Crystals that contain germanium and their calculated refractive index and band gap

Table 1 gives calculated values of refractive index and band gap for 9 crystals that contain germanium. The calculations used PBE and were run in Quantum ESPRESSO. Unlike the other columns, the mean atomic mass comes from the formula alone.

```
crystal,long-wavelength refractive index,mean atomic mass (u),band gap (eV)
Cs2GeCl6 (Fm-3m),1.655,61.24,2.17
HfGeO3 (cubic perovskite),2.851,59.82,1.45
GeO2 (P6_322),1.631,34.88,3.11
SiGe3O8 (P2),2.086,31.16,2.20
GeC2N4 (Pn-3m),1.564,21.81,4.45
TiGeO3 (P4mm),2.394,33.70,1.77
ZrPtGe (half-Heusler),4.217,119.64,1.19
Rb2GeF6 (Fm-3m),1.395,39.73,5.95
GeSiC2 (P6_3mc),2.748,31.18,1.84
```

In most cases, a larger band gap goes with a lower refractive index. A counterexample is found in SiGe3O8 and Cs2GeCl6. With 2.20 eV against 2.17 eV, SiGe3O8 has the larger band gap. With 2.086 against 1.655, its refractive index is still higher than that of Cs2GeCl6. At 4.217, the refractive index of ZrPtGe is the highest in the set. At 1.395, that of Rb2GeF6 is the lowest.